# Results for crystals of space group C2/m: shear modulus, longitudinal speed of sound, bulk modulus and density

Below you find the shear modulus, longitudinal speed of sound, bulk modulus and density for 13 crystals of space group C2/m. The numbers are calculated values. We used MACE-MPA-0 in MACE.

```
crystal,shear modulus (GPa),longitudinal speed of sound (km/s),bulk modulus (GPa),density (g/cm³)
Rb2LaLuS4,23.84,4.0,38.4,4.421
Mg3Zn2O5,88.35,7.6,159.0,4.776
Hf5Ti3N8,134.89,6.4,262.0,10.855
Co4Pd,93.84,5.7,184.0,9.499
Hf2Ti3NbC6,189.71,7.9,261.8,8.205
Hf3NbO8,84.30,6.2,208.1,8.269
HgPd2Pt,41.30,3.7,152.9,15.123
InAg7O4,1.58,2.5,41.4,6.795
Mg5ZnSe6,38.68,5.1,62.9,4.441
Sc3AlN4,147.18,10.0,219.8,4.201
Fe2CoNi4Pd,94.92,6.0,194.7,8.938
TaNb4N5,62.16,6.3,287.6,9.277
TiNbVN3,114.05,7.8,255.9,6.673
```

TaNb4N5 has the highest bulk modulus in the table, at 287.6 GPa. Rb2LaLuS4 has the lowest bulk modulus, at 38.4 GPa. Compare the longitudinal speed of sound with the bulk modulus. On the whole, a higher longitudinal speed of sound comes with a higher bulk modulus.

Compare Sc3AlN4 with TaNb4N5. The longitudinal speed of sound is 10.0 km/s for Sc3AlN4 and 6.3 km/s for TaNb4N5. By the tendency, you would expect the opposite of what we find: the bulk modulus of Sc3AlN4 is lower, 219.8 GPa against 287.6 GPa. Compare Mg3Zn2O5 with Hf3NbO8 as well. For Mg3Zn2O5, the longitudinal speed of sound is higher: 7.6 km/s against 6.2 km/s. The bulk modulus of Mg3Zn2O5 is lower all the same, with 159.0 GPa against 208.1 GPa. The mean bulk modulus is 256.3 GPa for the 4 crystals that contain nitrogen. It is 144.8 GPa for all the others.